For 8 crystals that contain tin we calculated the effective electron mass, effective hole mass and band gap with MS2, running GPAW, and the results are summarised below. The crystal structures had been relaxed beforehand with rev-vdW-DF2. Note on the columns: the mean atomic mass is taken from the formula, not calculated.

<table>
<tr><th>crystal</th><th>structure</th><th>electron mass (mₑ)</th><th>hole mass (mₑ)</th><th>mean atomic mass (u)</th><th>band gap (eV)</th></tr>
<tr><td>GeSnO2</td><td>Pmc2_1</td><td>0.36</td><td>0.54</td><td>56</td><td>0.64</td></tr>
<tr><td>Sn4AsClF4</td><td>Cm</td><td>0.63</td><td>0.42</td><td>66</td><td>0.50</td></tr>
<tr><td>Ge5Sn3TeSe7</td><td>Pm</td><td>0.22</td><td>0.34</td><td>87</td><td>0.61</td></tr>
<tr><td>GeSnO2</td><td>Cmc2_1</td><td>0.43</td><td>0.95</td><td>56</td><td>1.49</td></tr>
<tr><td>GeSnS2</td><td>Pmc2_1</td><td>0.33</td><td>0.54</td><td>64</td><td>0.93</td></tr>
<tr><td>GeSnSeS</td><td>Pm</td><td>0.32</td><td>0.35</td><td>76</td><td>0.63</td></tr>
<tr><td>GeSnTeSe</td><td>Pm</td><td>0.18</td><td>0.26</td><td>99</td><td>0.31</td></tr>
<tr><td>ZnSnSeS</td><td>R3m</td><td>0.42</td><td>0.42</td><td>74</td><td>0.94</td></tr>
</table>

At the top end, GeSnO2 (Cmc2_1) reaches a band gap of 1.49 eV, and at the bottom end GeSnTeSe has 0.31 eV. The effective hole mass generally follows the band gap: where one is larger, the other is usually larger. Compare ZnSnSeS and GeSnO2 (Pmc2_1): 0.94 eV against 0.64 eV for the band gap, but 0.42 mₑ against 0.54 mₑ for the effective hole mass, so the effective hole mass of ZnSnSeS is smaller despite its larger band gap.